This table gives calculated degree of spin polarisation near the Fermi level and density of states near the Fermi level for 9 crystals of four elements. The method is PBE, and the program is CP2K. The crystal structures had been relaxed with LDA before these calculations. Mean atomic masses are given by the formula of each crystal and are not results of the calculations.

| crystal | structure | degree of spin polarisation (%) | mean atomic mass (u) | DOS within 0.2 eV of the Fermi level (states/eV per atom) |
|---|---|---|---|---|
| CsKMoF6 | F-43m | 100.0 | 42.44 | 0.8 |
| La2AlFeO6 | P4/mmm | 58.4 | 45.66 | 0.2 |
| La2ScFeO6 | P4/mmm | 78.8 | 47.46 | 0.4 |
| SrFe2PbO6 | P4/mmm | 15.3 | 50.25 | 0.2 |
| RbYCuN2 | P-4m2 | 33.9 | 53.19 | 0.2 |
| Fe2SnPbO6 | P4/mmm | 0.1 | 53.36 | 0.4 |
| RbTiSeS | Pmm2 | 94.1 | 61.09 | 0.6 |
| CsTiSeO | Pmm2 | 66.5 | 68.94 | 0.5 |
| CsTiSeS | Pmm2 | 90.2 | 72.95 | 0.6 |

CsKMoF6 has the highest degree of spin polarisation near the Fermi level in the table, 100.0 %, and Fe2SnPbO6 has the lowest, at 0.1 %. There is a tendency for the density of states near the Fermi level to be higher in crystals whose degree of spin polarisation near the Fermi level is higher. La2AlFeO6 and Fe2SnPbO6 go against the tendency. With 58.4 % against 0.1 %, the degree of spin polarisation near the Fermi level of La2AlFeO6 is higher, while its density of states near the Fermi level, 0.2 states/eV per atom, is lower than that of Fe2SnPbO6, 0.4 states/eV per atom. Among the 3 crystals that contain caesium, the mean degree of spin polarisation near the Fermi level is 85.6 %. The other crystals give a mean of 46.8 %.